Calculated formation energy, band gap and density of crystals of space group C2/m

For 10 crystals of space group C2/m, the formation energy, band gap and density have been calculated with r2SCAN+D3(BJ), using VASP 6.6.1. The results are collected in the table below.

| crystal | formation energy (eV/atom) | band gap (eV) | density (g/cm³) |
|---|---|---|---|
| Sb4Te3S3 | −0.17 | 0.00 | 5.51 |
| TaTe2 | −0.42 | 0.00 | 9.10 |
| Hf2VTe2S4 | −1.28 | 0.00 | 5.86 |
| VMoS4 | −1.04 | 0.00 | 4.37 |
| Bi4Te3S3 | −0.32 | 0.15 | 6.96 |
| HfTeS | −1.41 | 0.00 | 6.98 |
| Al2O3 | −3.39 | 5.66 | 3.66 |
| ZrSn2S6 | −0.96 | 0.97 | 4.17 |
| GeSeS | −0.25 | 0.24 | 4.76 |
| MoN | −0.32 | 0.00 | 7.94 |

On the whole, density and band gap move in opposite directions across the table, although individual crystals depart from this. One departure from the trend concerns Bi4Te3S3 and VMoS4. With a density of 6.96 g/cm³, Bi4Te3S3 lies above VMoS4 at 4.37 g/cm³, but its band gap, 0.15 eV, is larger than that of VMoS4, 0.00 eV. A distinction can be drawn between the 5 crystals that contain tellurium, with a mean density of 6.88 g/cm³, and the rest, with 4.98 g/cm³. The highest density in the table belongs to TaTe2 (9.10 g/cm³), the lowest to Al2O3 (3.66 g/cm³).